### Density, mean nearest-neighbour distance and formation energy, computed for crystals that contain boron

Values of density, mean nearest-neighbour distance and formation energy for 12 crystals that contain boron are given below. They were computed with UPET using PET-OMAD-S+D3(BJ).

```
crystal              density (g/cm³)  mean nearest-neighbour distance (Å)  formation energy (eV/atom)
ScAl2GaB2N6 (Cm)                4.07                                1.716                     -1.1384
ScB5N6 (P-62m)                  2.75                                1.502                     -1.0752
B3SbAs2 (P3m1)                  5.75                                2.075                      0.1538
InB4As2N3 (Cm)                  4.40                                1.611                     -0.1394
Al2In4B2Sb3As5 (C2)             5.53                                2.347                      0.0692
AlB3P4 (P-43m)                  2.84                                2.034                     -0.2215
AlGa2BP4 (P-42m)                3.61                                2.133                     -0.3002
AlB3Sb2As2 (Cmm2)               5.34                                2.195                      0.2980
AlB3Sb4 (P-43m)                 5.68                                2.328                      0.4217
AlB5As6 (P-6m2)                 3.94                                2.030                      0.7261
InB7N8 (Cm)                     2.77                                1.488                     -0.9394
AlB3As4 (P-43m)                 4.81                                2.139                      0.1000
```

The highest formation energy in the table is that of AlB5As6 (0.7261 eV/atom), the lowest that of ScAl2GaB2N6 (-1.1384 eV/atom). The data show a general tendency for formation energy to increase as density increases. The tendency does not hold for Al2In4B2Sb3As5 compared with AlB5As6. Although Al2In4B2Sb3As5 has the higher density (5.53 g/cm³, against 3.94 g/cm³ for AlB5As6), its formation energy of 0.0692 eV/atom is lower than the 0.7261 eV/atom of AlB5As6. The tendency also fails for ScAl2GaB2N6 relative to AlB3P4. With density values of 4.07 g/cm³ and 2.84 g/cm³, ScAl2GaB2N6 has the higher density, whereas its formation energy of -1.1384 eV/atom is lower than the value of -0.2215 eV/atom for AlB3P4. In the series AlB3P4 -0.2215 eV/atom, AlB3As4 0.1000 eV/atom, AlB3Sb4 0.4217 eV/atom, one element is replaced by the next heavier member of its group, and formation energy rises at each step. Mean formation energy: -0.8231 eV/atom for the 4 crystals that contain nitrogen, 0.1559 eV/atom for the rest.